## Tabulated density and volume per atom for crystals that contain carbon

Collected below are the density and volume per atom of 8 crystals that contain carbon, obtained from SevenNet-l3i5 calculations carried out with SevenNet. Only the mean atomic mass is independent of the calculations. It is obtained from the formula of each crystal.

```
crystal             density (g/cm³)  mean atomic mass (u)  volume per atom (Å³)
Fe4C (Pm-3m)                  7.293                    47                10.719
SiCO4 (C222_1)                2.658                    17                10.838
Mg4CBr4 (I4/mmm)              3.888                    48                20.352
Nb3AlC2 (P6_3/mmc)            6.671                    55                13.679
MoC (P6_3mc)                  7.352                    54                12.193
LaPt2B2C (I4/mmm)            11.399                    94                13.662
Al6SeC3S2 (P31m)              2.883                    28                16.366
WC (WC type)                 15.345                    98                10.597
```

The density ranges from 2.658 g/cm³ for SiCO4 to 15.345 g/cm³ for WC. Where the density is higher, the mean atomic mass is usually higher too.

The tendency is not without exceptions. Thus Fe4C has a higher density than Mg4CBr4 (7.293 g/cm³ against 3.888 g/cm³), yet its mean atomic mass is lower: 47 u compared with 48 u. Of the two, Mg4CBr4 has both the heavier atoms and the lower density. The volume per atom resolves this: 20.352 Å³ for Mg4CBr4, 10.719 Å³ for Fe4C. With density defined as mass over volume per atom, the larger room per atom in Mg4CBr4 accounts for the difference.